Computed mean nearest-neighbour distance, density and formation energy for crystals of space group P4/mmm

Using PBEsol in the unnamed plane-wave code, mean nearest-neighbour distance, density and formation energy were calculated for 9 crystals of space group P4/mmm, and the table gives the results. Unlike the other columns, the mean atomic mass comes from the formula, not from the calculations.

```
crystal,mean nearest-neighbour distance (Å),mean atomic mass (u),density (g/cm³),formation energy (eV/atom)
Ca2TiVO6,2.048,27.50,4.161,-2.99
BaSc2HfO6,2.127,50.17,6.592,-2.95
Sr2HfSnO6,2.201,56.84,6.936,-2.84
SrCdO2,2.443,58.01,6.501,-1.90
Zr3NbN4,2.231,52.83,7.650,-1.73
Hf3TaN4,2.217,96.56,14.370,-1.67
WSO6,1.760,38.99,5.391,-1.01
Hg3SnTe2S2,2.852,129.97,8.703,-0.12
CoRu7,2.612,95.80,12.245,0.13
```

As a rule, a higher mean atomic mass goes with a larger mean nearest-neighbour distance in this table. Against the trend, the mean nearest-neighbour distance of Hf3TaN4 (2.217 Å) is smaller than that of SrCdO2 (2.443 Å), even though the mean atomic mass of Hf3TaN4 is higher, 96.56 u against 58.01 u. At the top of the range, Hg3SnTe2S2 reaches a mean nearest-neighbour distance of 2.852 Å. At the bottom stands WSO6 with 1.760 Å.

Whether every crystal here can actually be made is not shown by these calculations. Some are known only on paper.